Computed minimum direct gaps for crystals of three elements

The table lists the minimum direct gaps of 9 crystals of three elements, calculated with PBEsol in Elk 10.4.9. The calculations were performed on structures relaxed beforehand with PBE+D3(BJ). The mean atomic mass is included for reference. It is derived from the formula rather than from the calculations.

```
crystal  structure  mean atomic mass (u)  minimum direct gap (eV)
CaHBr       P4/nmm                    40                    3.747
CdSnO2        P4mm                    66                    1.042
LiAsBr4       C2/m                    67                    2.123
AlCuBr4       Cmmm                    68                    0.506
CuAsBr4       C2/m                    76                    0.234
AgAsBr4       C2/m                    84                    1.075
BiTeF       P6_3mc                   119                    1.333
BiTeCl      P6_3mc                   124                    1.142
BiTeI       P6_3mc                   154                    1.129
```

The largest minimum direct gap in the table belongs to CaHBr (3.747 eV), the smallest minimum direct gap to CuAsBr4 (0.234 eV). A comparison of the mean atomic mass and minimum direct gap columns reveals no consistent trend. Although the mean atomic mass of LiAsBr4, 67 u, is almost equal to that of AlCuBr4, 68 u, their minimum direct gaps differ clearly, at 2.123 eV and 0.506 eV.